Density and lattice parameter a in a set of crystals of space group Pm-3n

The density and lattice parameter a tabulated here were calculated for 12 crystals of space group Pm-3n. The calculations used PET-OMat-S and were run in UPET 0.3.1. Of the quantities tabulated, only the mean atomic mass is obtained from the formula rather than calculated.

```
crystal  density (g/cm³)   a (Å)  mean atomic mass (u)
AlW3                15.3  5.0034                144.63
Ta3Al               13.4  5.2031                142.46
LiTa3               13.3  5.1622                137.45
Cr3Pb               10.7  4.8313                 90.80
V3Ir                10.5  4.7843                 86.26
V3Pt                10.4  4.8111                 86.98
Nb3Bi               10.3  5.3968                121.92
Ti3Ir                8.9  5.0135                 83.96
Nb3As                8.5  5.1742                 88.41
Nb3Ge                8.4  5.1715                 87.84
VGe3                 6.8  5.0827                 67.21
V3Al                 5.4  4.8071                 44.95
```

- In terms of density, AlW3 (15.3 g/cm³) and V3Al (5.4 g/cm³) mark the two ends of the range.
- There is a general tendency for the density to be higher where the mean atomic mass is higher, although the pattern is not strict.
- Nb3As and V3Ir illustrate an exception: the mean atomic mass of Nb3As (88.41 u) is higher than that of V3Ir (86.26 u), but the density of Nb3As (8.5 g/cm³) is lower than that of V3Ir (10.5 g/cm³).
- Despite its heavier atoms, Nb3As is less dense than V3Ir, since its volume per atom of 17.32 Å³ exceeds the 13.69 Å³ of V3Ir by enough to outweigh the difference in mass.
- If the table is divided according to whether the crystals contain vanadium, the 4 that do have a mean density of 8.3 g/cm³ and the rest 11.1 g/cm³.